### Table of formation energy and volume per atom for crystals of space group Cm

Calculations with LDA in CP2K 2026.2 gave the formation energy and volume per atom of 9 crystals of space group Cm, which are collected in the table below. Calculations of this type could not tell whether each of the crystals was possible to make, and a number of them existed only on paper.

```
crystal      formation energy (eV/atom)  volume per atom (Å³)
Al2GaInO6                         −2.60                10.578
ScAlIn2O6                         −2.58                11.561
ScGaInN3                          −0.96                13.371
SiGePb2O6                         −1.71                13.739
Ga5BP6                            −0.36                18.066
MnZnS2                            −0.79                18.892
Ga2In4As3P3                       −0.25                24.358
Si3GeSn3                           0.10                25.034
GaIn5As3P3                        −0.23                25.302
```

The volume per atom and the formation energy generally rose together: a larger volume per atom mostly went with a higher formation energy. This tendency did not hold for SiGePb2O6 and ScGaInN3. Although SiGePb2O6 had the larger volume per atom (13.739 Å³ against 13.371 Å³), its formation energy of −1.71 eV/atom was lower than the −0.96 eV/atom of ScGaInN3. No crystal in the table exceeded GaIn5As3P3 in volume per atom (25.302 Å³), and none fell below Al2GaInO6 (10.578 Å³). Averaged over the 3 crystals that contain oxygen, the volume per atom was 11.959 Å³, and over the remaining ones 20.837 Å³.